### Table of maximum gap near the Fermi level and distance to the site's neighbours for silver-doped crystals that contain oxygen

For 12 silver-doped crystals that contain oxygen, the maximum gap near the Fermi level and distance to the site's neighbours were calculated with PBEsol, using VASP 6.6.1, and the results are collected in the following table.

```
crystal     crystal structure                      defect  max. gap near the Fermi level (eV)  mean distance to neighbours (Å)
SiO2                     C2/c  Ag-doped, cell of 24 atoms                                3.97                           2.0125
CsCuO                    Cmcm  Ag-doped, cell of 36 atoms                                1.12                           2.0463
SnSiO4                   Cmmm  Ag-doped, cell of 24 atoms                                0.81                           2.0719
BaNiO3                 P6_3mc  Ag-doped, cell of 30 atoms                                0.36                           2.0766
MgScGaO4                  R3m  Ag-doped, cell of 28 atoms                                1.57                           2.1717
Mg3Zn5O8                 P3m1  Ag-doped, cell of 48 atoms                                0.97                           2.2131
Mg2Zn3CdO6               P3m1  Ag-doped, cell of 36 atoms                                0.41                           2.2370
HfCdB2O6                  R-3  Ag-doped, cell of 40 atoms                                3.22                           2.3298
MgCuO2                 P2_1/m  Ag-doped, cell of 32 atoms                                0.89                           2.3602
TiSnO3                   P4mm  Ag-doped, cell of 30 atoms                                0.72                           2.5367
Na2Ta4O11                R-3c  Ag-doped, cell of 34 atoms                                2.89                           2.6253
SrTiO3       cubic perovskite  Ag-doped, cell of 40 atoms                                1.91                           2.7978
```

The largest distance to the site's neighbours is found for Ag-doped SrTiO3 and the smallest for Ag-doped SiO2. Sorting the crystals by distance to the site's neighbours gives no recognizable order in the maximum gap near the Fermi level. Ag-doped HfCdB2O6 (distance to the site's neighbours 2.3298 Å, maximum gap near the Fermi level 3.22 eV) and Ag-doped MgCuO2 (distance to the site's neighbours 2.3602 Å, maximum gap near the Fermi level 0.89 eV) agree closely in the first property and differ clearly in the second.